# Lead-doped crystals compared by distance to the site's neighbours and change in volume per atom

This table holds 10 lead-doped crystals. Each row gives the distance to the site's neighbours and change in volume per atom, calculated with PBEsol in VASP.

```
crystal	crystal structure	defect	mean distance to neighbours (Å)	change in volume (%)
Ag2Se	P2_12_12_1	Pb-doped, cell of 24 atoms	3.1261	3.4
Al3CuAg	P3m1	Pb-doped, cell of 30 atoms	3.0589	3.0
GaSb	zinc blende	Pb-doped, cell of 32 atoms	2.8921	2.8
GaInP2	P3m1	Pb-doped, cell of 32 atoms	2.6564	1.0
AgAuF4	I4/mcm	Pb-doped, cell of 24 atoms	2.5066	2.6
Y2Sc2InN5	R3m	Pb-doped, cell of 40 atoms	2.3463	0.5
AlGaInN3	P3m1	Pb-doped, cell of 36 atoms	2.3082	3.4
Sc4InN5	I4/mmm	Pb-doped, cell of 50 atoms	2.2981	0.5
InAlN2	P3m1	Pb-doped, −0.75% biaxial strain in the (0001) plane, cell of 32 atoms	2.2111	1.9
AlGaIn2O6	P-6m2	Pb-doped, cell of 40 atoms	2.1729	4.2
```

Compare the change in volume per atom with the distance to the site's neighbours. No clear trend links them in this set.